**Table of density, density of states near the Fermi level and volume per atom for crystals of space group P3m1**

For 11 crystals of space group P3m1, the density, density of states near the Fermi level and volume per atom were calculated with r2SCAN, using the unnamed plane-wave code, and are given in the following table. The mean atomic mass given in the table is not a result of the calculations but follows directly from the chemical formula.

| crystal | density (g/cm³) | DOS within 0.2 eV of the Fermi level (states/eV per atom) | mean atomic mass (u) | volume per atom (Å³) |
|---|---|---|---|---|
| HfCrCN | 10.5 | 0.41 | 64.1 | 10.2 |
| TiMo2SiC4 | 5.3 | 0.23 | 39.5 | 12.3 |
| TaNbN2 | 9.6 | 0.22 | 75.5 | 13.0 |
| TiTa3C2 | 12.5 | 0.53 | 102.5 | 13.6 |
| In4PN3 | 6.2 | 0.08 | 66.5 | 17.8 |
| Si2Ge2PbC | 6.1 | 0.22 | 70.1 | 19.2 |
| In3NiAg | 8.6 | 0.23 | 102.2 | 19.8 |
| InAuPdSb | 10.5 | 0.33 | 135.0 | 21.4 |
| GePb3C2 | 8.7 | 0.21 | 119.7 | 22.8 |
| InAgAuSb | 9.7 | 0.33 | 135.4 | 23.1 |
| GeSnPb4 | 7.5 | 0.20 | 170.0 | 37.5 |

A higher density of states near the Fermi level goes, as a rule, with a higher density. A counterexample is provided by TiMo2SiC4 and GePb3C2. The density of states near the Fermi level is 0.23 states/eV per atom for TiMo2SiC4 and 0.21 states/eV per atom for GePb3C2, so that of TiMo2SiC4 is higher. The density is 5.3 g/cm³ for TiMo2SiC4 and 8.7 g/cm³ for GePb3C2, so that of TiMo2SiC4 is lower.

Likewise, Si2Ge2PbC has a higher density of states near the Fermi level than GeSnPb4, at 0.22 states/eV per atom compared with 0.20 states/eV per atom, but the density of Si2Ge2PbC (6.1 g/cm³) is lower than that of GeSnPb4 (7.5 g/cm³). Of all crystals listed, TiTa3C2 has the highest density (12.5 g/cm³) and TiMo2SiC4 the lowest (5.3 g/cm³).